Below are the band gaps of 12 crystals that contain oxygen. We calculated them with PBE, using GPAW 26.7.0. Before these calculations, each crystal structure had been relaxed with r2SCAN. One column is different: the mean atomic mass is taken from the formula, not from the calculations.

| crystal | structure | band gap (eV) | mean atomic mass (u) |
|---|---|---|---|
| LaYH6O6 | P-6 | 3.806 | 23.6 |
| SrCaC2O6 | Pmc2_1 | 4.854 | 24.8 |
| Ca2TiSnO6 | P4/mmm | 1.918 | 34.3 |
| GeO2 | P4_12_12 | 3.581 | 34.9 |
| NaSb3H2O9 | P-1 | 1.944 | 35.6 |
| TiNb3O8 | Immm | 0.000 | 37.9 |
| Y3AlO6 | Cmc2_1 | 4.539 | 39.0 |
| YNbO4 | I-4m2 | 1.910 | 41.0 |
| ZrNbO4 | Pmn2_1 | 0.000 | 41.4 |
| WMoO6 | Cmmm | 0.260 | 47.0 |
| HfNb3O8 | Immm | 0.000 | 48.8 |
| CdO | rock salt | 0.000 | 64.2 |

On the whole, a crystal with a larger band gap has a lower mean atomic mass. This is a tendency, not a law. Y3AlO6 and Ca2TiSnO6 break the pattern. With 4.539 eV against 1.918 eV, Y3AlO6 has the larger band gap. Its mean atomic mass of 39.0 u is higher than the 34.3 u of Ca2TiSnO6. Take the averages. The 4 crystals that contain niobium come to 0.477 eV in band gap, and the rest to 2.613 eV.